Effective hole mass, volume per atom and minimum direct gap of crystals that contain lithium

We calculated the effective hole mass, volume per atom and minimum direct gap of 14 crystals that contain lithium with PBE, using VASP. The results are shown in the table below.

| crystal | structure | hole mass (mₑ) | volume per atom (Å³) | minimum direct gap (eV) |
|---|---|---|---|---|
| Li3PTe4 | I-42m | 0.7 | 30.0 | 1.0 |
| LiInTe2 | I4/mcm | 0.4 | 29.9 | 0.6 |
| K2Li2GeSe4 | Fddd | 1.1 | 27.5 | 1.3 |
| LiAuTe | Fddd | 0.6 | 26.9 | 1.7 |
| KLiS2 | P3m1 | 1.0 | 24.9 | 1.2 |
| LiTeH | Pmc2_1 | 0.6 | 23.7 | 2.1 |
| Li2Cu2SnS4 | I-42m | 0.3 | 20.2 | 0.4 |
| LiCl | rock salt | 1.2 | 17.0 | 6.3 |
| Li2S | antifluorite | 0.7 | 15.5 | 4.2 |
| LiZrTiBiO6 | Cm | 1.9 | 15.1 | 3.2 |
| LiAuO | I4/mmm | 1.8 | 13.8 | 1.5 |
| LiInO2 | Cmmm | 1.1 | 13.7 | 1.4 |
| LiCuO | I4/mmm | 3.2 | 11.7 | 1.8 |
| Li2AlAgN2 | Pmn2_1 | 1.8 | 10.7 | 0.4 |

Of all the crystals in the table, LiCuO has the largest effective hole mass, at 3.2 mₑ, and Li2Cu2SnS4 has the smallest effective hole mass, at 0.3 mₑ. There is a tendency in the table: where the effective hole mass is larger, the volume per atom is usually smaller. It is a tendency, not a strict law, so some crystals may not follow it. One exception is given by Li3PTe4 and Li2Cu2SnS4, with values of effective hole mass of 0.7 mₑ and 0.3 mₑ and values of volume per atom of 30.0 Å³ and 20.2 Å³. Here the crystal with the larger effective hole mass, Li3PTe4, has the larger volume per atom.